### Calculated shear modulus and volume per atom of crystals of two elements

The table below lists the shear modulus and volume per atom of 8 crystals of two elements, all calculated with SevenNet-0+D3(BJ) in SevenNet.

| crystal | shear modulus (GPa) | volume per atom (Å³) |
|---|---|---|
| Ga2O3 (R-3c) | 80.99 | 9.89 |
| TiO2 (rutile) | 90.58 | 10.51 |
| Sn3N4 (I-43d) | 38.41 | 15.09 |
| MgTe (NiAs type) | 18.74 | 25.75 |
| InS (R3m) | 16.10 | 26.02 |
| BeBr2 (Ibam) | 10.07 | 26.31 |
| Bi2Te3 (R3m) | 9.85 | 33.75 |
| BiBr3 (C2/m) | 5.69 | 34.69 |

- No crystal in the table exceeds the volume per atom of BiBr3, which is 34.69 Å³, and none falls below that of Ga2O3, which is 9.89 Å³.
- The volume per atom and the shear modulus broadly move in opposite directions: the crystals with a larger volume per atom are, for the most part, those with a lower shear modulus.
- Compare TiO2 with Ga2O3. The volume per atom of TiO2 is larger (10.51 Å³ against 9.89 Å³), while its shear modulus is higher (90.58 GPa against 80.99 GPa).